The table below lists density of states near the Fermi level and lattice parameter a for 14 crystals of space group I4/mmm that contain carbon. All values were calculated with PBE in GPAW.

| crystal | DOS within 0.2 eV of the Fermi level (states/eV per atom) | a (Å) |
|---|---|---|
| V2WC3 | 0.53 | 3.02 |
| Ti2WC3 | 0.36 | 3.08 |
| Ta2WC3 | 0.38 | 3.14 |
| HfTi2C3 | 0.14 | 3.16 |
| TaNb2C3 | 0.31 | 3.16 |
| HfTa2C3 | 0.29 | 3.21 |
| Hf2WC3 | 0.35 | 3.22 |
| Zr2WC3 | 0.37 | 3.24 |
| Zr2TiC3 | 0.14 | 3.26 |
| Zr2TaC3 | 0.24 | 3.27 |
| Zr2HfC3 | 0.14 | 3.31 |
| LaNi2B2C | 0.39 | 3.79 |
| LaPt2B2C | 0.38 | 3.90 |
| LaRh2B2C | 0.38 | 3.90 |

The lattice parameter a does not follow the density of states near the Fermi level in any clear way in this set. The series Ti2WC3 3.08 Å, Zr2WC3 3.24 Å, Hf2WC3 3.22 Å replaces one element by the next one down its group. The lattice parameter a rises at some steps and falls at others.